**Calculated surface energy and mean nearest-neighbour distance of films that contain tantalum**

Calculated values of surface energy and mean nearest-neighbour distance are given for 9 films that contain tantalum. All calculations were carried out in UPET 0.3.1 at the PET-OMat-S level.

```json
[
  {"crystal": "TaSi2C3(11-20)", "crystal structure": "P3m1", "film": "5.6 Å", "surface energy (J/m²)": 0.569, "mean nearest-neighbour distance (Å)": 1.76},
  {"crystal": "TaWN2(11-20)", "crystal structure": "P3m1", "film": "4.5 Å", "surface energy (J/m²)": 1.173, "mean nearest-neighbour distance (Å)": 2.01},
  {"crystal": "LuTaO4(001)", "crystal structure": "P2/c", "film": "5.2 Å", "surface energy (J/m²)": 1.185, "mean nearest-neighbour distance (Å)": 1.92},
  {"crystal": "ScTaFe2(110)", "crystal structure": "Heusler", "film": "4.3 Å", "surface energy (J/m²)": 1.795, "mean nearest-neighbour distance (Å)": 2.49},
  {"crystal": "TiTaSi4(100)", "crystal structure": "Amm2", "film": "7.1 Å", "surface energy (J/m²)": 1.841, "mean nearest-neighbour distance (Å)": 2.49},
  {"crystal": "TiTaSi2(100)", "crystal structure": "Immm", "film": "3.5 Å", "surface energy (J/m²)": 1.897, "mean nearest-neighbour distance (Å)": 2.56},
  {"crystal": "TaWSi4(100)", "crystal structure": "Cmmm", "film": "9.1 Å", "surface energy (J/m²)": 1.975, "mean nearest-neighbour distance (Å)": 2.60},
  {"crystal": "Ta2CoRu(110)", "crystal structure": "P4/mmm", "film": "8.5 Å", "surface energy (J/m²)": 2.033, "mean nearest-neighbour distance (Å)": 2.53},
  {"crystal": "TaNbP2(010)", "crystal structure": "Cm", "film": "5.0 Å", "surface energy (J/m²)": 2.603, "mean nearest-neighbour distance (Å)": 2.46}
]
```

Of the crystals listed, TaNbP2(010) has the highest surface energy, 2.603 J/m², and TaSi2C3(11-20) has the lowest surface energy, 0.569 J/m². In general, the mean nearest-neighbour distance is larger where the surface energy is higher. Compare TaNbP2(010) and TiTaSi2(100): the surface energy is higher for TaNbP2(010) (2.603 J/m² against 1.897 J/m²), whereas the mean nearest-neighbour distance of TaNbP2(010) is smaller (2.46 Å against 2.56 Å). This does not follow the tendency.